This table gives the volume per atom and longitudinal speed of sound of 12 crystals of space group Amm2 as calculated with MACE-MPA-0 in MACE 0.3.16. The column of mean atomic mass comes from the formula, not from the calculations.

| crystal | mean atomic mass (u) | volume per atom (Å³) | longitudinal speed of sound (km/s) |
|---|---|---|---|
| Ga3Au | 101.53 | 18.85 | 2.567 |
| Cu3AgAu2Sn2 | 116.23 | 17.34 | 3.073 |
| GaIn3Sb4 | 112.65 | 34.49 | 3.542 |
| Ni2Pt4Si3 | 109.11 | 13.95 | 4.119 |
| IrWO5 | 65.15 | 13.68 | 5.416 |
| Co3PtSi4 | 60.53 | 12.00 | 5.489 |
| Sr2ZrSnO6 | 48.12 | 14.34 | 6.056 |
| KScSn2O6 | 41.75 | 13.85 | 6.300 |
| NbWSi3Ge | 72.27 | 14.31 | 7.034 |
| W2MoN3 | 84.28 | 9.85 | 7.211 |
| TiNbAl4 | 41.45 | 15.92 | 7.522 |
| WMo5C6 | 61.30 | 10.28 | 7.804 |

As a rule, where the longitudinal speed of sound is higher, the mean atomic mass is lower. The tendency does not hold for W2MoN3 compared with Co3PtSi4. With 7.211 km/s its longitudinal speed of sound is higher than the 5.489 km/s of Co3PtSi4, while its mean atomic mass of 84.28 u is higher than 60.53 u. In the longitudinal speed of sound column, the top value is found for WMo5C6 and the bottom value for Ga3Au, 7.804 km/s and 2.567 km/s respectively. Averaged over the 4 crystals that contain tungsten, the longitudinal speed of sound is 6.866 km/s, and over the remaining ones it is 4.833 km/s.